## Drude plasma energy, shear modulus and basal-plane product of resistivity and mean free path in crystals of space group I4/mmm

We calculated the Drude plasma energy, shear modulus and basal-plane product of resistivity and mean free path of 10 crystals of space group I4/mmm. The method was r2SCAN. The program was the unnamed code. The results are collected in the table below.

| crystal | Drude plasma energy (eV) | shear modulus (GPa) | basal-plane product of resistivity and mean free path (×10⁻¹⁶ Ω m²) |
|---|---|---|---|
| Zr2HfN3 | 7.22 | 158 | 7.24 |
| Ti2NbCN2 | 6.47 | 204 | 6.54 |
| Ti2MoCN2 | 6.38 | 188 | 5.56 |
| TiIr3 | 5.05 | 186 | 9.48 |
| ZrV2C3 | 4.90 | 181 | 8.85 |
| ZrCo2Si2 | 4.44 | 126 | 16.79 |
| TiAl3 | 4.38 | 97 | 14.00 |
| LiHf2 | 3.62 | 30 | 17.25 |
| TiH2 | 3.25 | 24 | 16.59 |
| TaGa3 | 2.46 | 91 | 47.41 |

Let us start with the shear modulus. Ti2NbCN2 has the highest shear modulus in the table, at 204 GPa. TiH2 has the lowest, at 24 GPa. A pattern appears when we sort by Drude plasma energy. As the Drude plasma energy becomes higher, the shear modulus mostly becomes higher. Some crystals may break the pattern.

Be careful with this trend. For Zr2HfN3, the Drude plasma energy is 7.22 eV and the shear modulus is 158 GPa. For Ti2MoCN2, the Drude plasma energy is 6.38 eV and the shear modulus is 188 GPa. Here the higher Drude plasma energy comes with a shear modulus that is lower. The table contains 3 crystals that contain carbon. For these, the mean shear modulus comes to 191 GPa. For all others it comes to 102 GPa.